Computed maximum shift of a host atom, outward shift of the neighbours and defect formation energy for point defects in crystals that contain gallium

Calculated with PBEsol in VASP, the maximum shift of a host atom, outward shift of the neighbours and defect formation energy of 11 point defects in crystals that contain gallium are summarized in the following table.

| crystal | crystal structure | defect | max. shift of a host atom (Å) | mean outward shift of neighbours (Å) | defect formation energy (eV) |
|---|---|---|---|---|---|
| GaAl3N4 | P-43m | Al vacancy, cell of 31 atoms | 0.211 | 0.211 | 9.4 |
| Ga2SbAs | R3m | Sb-on-Ga antisite (next to 4 As), cell of 32 atoms | 0.273 | 0.198 | 1.8 |
| Li3AlGa2O6 | C2/m | Ga-on-Li antisite (site 2 of 2), cell of 36 atoms | 0.122 | 0.109 | 5.4 |
| Ga2InAs3 | Pm | As-on-Ga antisite (site 1 of 4), cell of 24 atoms | 0.178 | 0.089 | 1.7 |
| Ga2In2AsP3 | Pmm2 | In-on-As antisite, cell of 32 atoms | 0.342 | 0.076 | 2.1 |
| Ga2AsP | P3m1 | Ga-on-P antisite, cell of 36 atoms | 0.069 | 0.048 | 2.2 |
| Mg2GaNi3 | R-3m | Ga-on-Ni antisite, cell of 24 atoms | 0.093 | 0.038 | −0.1 |
| MgGa2GeN4 | Pmm2 | Ge-on-Ga antisite, cell of 32 atoms | 0.069 | −0.060 | 1.7 |
| Al4GaP5 | Cm | Al vacancy (site 3 of 4), cell of 29 atoms | 0.148 | −0.118 | 5.1 |
| Ga3AsP2 | Cm | P vacancy (site 1 of 4), cell of 23 atoms | 0.601 | −0.163 | 2.8 |
| Ga2InSbP2 | P3m1 | P vacancy (next to 4 Ga), cell of 23 atoms | 0.598 | −0.266 | 2.1 |

The Al vacancy in GaAl3N4 shows the largest outward shift of the neighbours in the set, 0.211 Å, and the P vacancy in Ga2InSbP2 the smallest, −0.266 Å. In the present data, outward shift of the neighbours and defect formation energy vary largely independently of each other. All defects considered are neutral. Their energies are given for atoms exchanged with the pure elements.